# A computational survey of work function and density of states near the Fermi level in films with (101) faces

The work function and density of states near the Fermi level of 10 films with (101) faces were determined by LDA calculations in VASP and are presented below. Structural relaxation preceded the present calculations and was carried out with r2SCAN.

\begin{tabular}{lrrrr}
\hline
crystal & crystal structure & film & work function (eV) & DOS within 0.2 eV of the Fermi level (states/eV per atom) \\
\hline
Sc2Sb(101) & P4/nmm & 14.7 Å & 2.937 & 1.33 \\
NiMo2(101) & I4/mcm & 3.7 Å & 4.749 & 1.29 \\
KNi2Se2(101) & I4/mmm & 11.1 Å & 4.479 & 1.12 \\
Nb4Sn3(101) & I4/mmm & 10.6 Å & 3.953 & 0.76 \\
Cr2In(101) & I4/mmm & 8.6 Å & 3.991 & 0.76 \\
Hf2Ge(101) & I4/mcm & 10.2 Å & 3.819 & 0.68 \\
MnPt(101) & P4/mmm & 8.9 Å & 5.034 & 0.56 \\
La2BiTe(101) & I4\_1/amd & 11.6 Å & 3.524 & 0.48 \\
Mg2TaPt3(101) & P4/mmm & 11.1 Å & 4.512 & 0.46 \\
Al3Ru2(101) & I4/mmm & 12.0 Å & 4.251 & 0.40 \\
\hline
\end{tabular}

Of all entries, Sc2Sb(101) shows the highest density of states near the Fermi level, 1.33 states/eV per atom, whereas the density of states near the Fermi level of Al3Ru2(101), 0.40 states/eV per atom, is the lowest. No consistent trend connects the work function with the density of states near the Fermi level in the present data. KNi2Se2(101) and Mg2TaPt3(101) are almost identical in work function, with 4.479 eV and 4.512 eV, but differ markedly in density of states near the Fermi level: 1.12 states/eV per atom against 0.46 states/eV per atom.